### Point defects in crystals that contain titanium: calculated distance to the site's neighbours and change in volume per atom

The following table reports calculated distance to the site's neighbours and change in volume per atom for 18 point defects in crystals that contain titanium, obtained with PBEsol in VASP.

```
crystal    crystal structure                                            defect  mean distance to neighbours (Å)  change in volume (%)
HfTiN2                P4/mmm                                             25% P                           2.3373                 13.71
LaTiNO2           I2_12_12_1                                            25% Cl                           2.4247                 13.38
LiTiO2                  R-3m                                          14.3% Bi                           2.2830                  7.62
Ti4AlN3             P6_3/mmc                                          16.7% Cl                           2.6599                  7.31
Ti4Bi2O11               C2/m                                           4.55% P                           2.4053                  4.60
TiWO5                 Pmc2_1                        Hf-doped, cell of 28 atoms                           2.0120                  3.06
TiSi6C7                  R3m                                          16.7% Al                           2.0029                  2.34
Ti3Nb2CN4               C2/m                                          16.7% Hf                           2.1896                  2.29
BaTiO3                  Pmm2  8.33% C, +1.5% biaxial strain in the (100) plane                           2.0897                  2.18
Ti3IrSi4                  Pm                                          12.5% Ge                           2.6059                  1.28
TiMnO3                   R-3                        Nb-doped, cell of 40 atoms                           2.0089                  1.04
TiSi2                   Fddd                                          6.25% Ga                           2.6841                  1.04
ZrTiVN3                 P3m1                                           8.33% C                           2.1139                  0.60
TiNiSi          half-Heusler                                          12.5% Co                           2.3701                  0.12
TiMoP                 Pmn2_1                                           12.5% W                           2.6463                 -0.02
TiSi2C3               P6_3mc                                           5.56% N                           1.9294                 -0.56
Ti2AlC              P6_3/mmc                                          12.5% Ge                           2.9323                 -0.69
HfTiSn2S8               C2/m                                           6.25% N                           2.0906                 -3.01
```

The largest change in volume per atom in the table belongs to HfTiN2 with 25% P (13.71 %) and the smallest change in volume per atom to HfTiSn2S8 with 6.25% N (-3.01 %). The distance to the site's neighbours does not follow the change in volume per atom in any clear way across the table. The 5 crystals that contain nitrogen have a mean change in volume per atom of 7.46 %, compared with 1.46 % for the remaining crystals.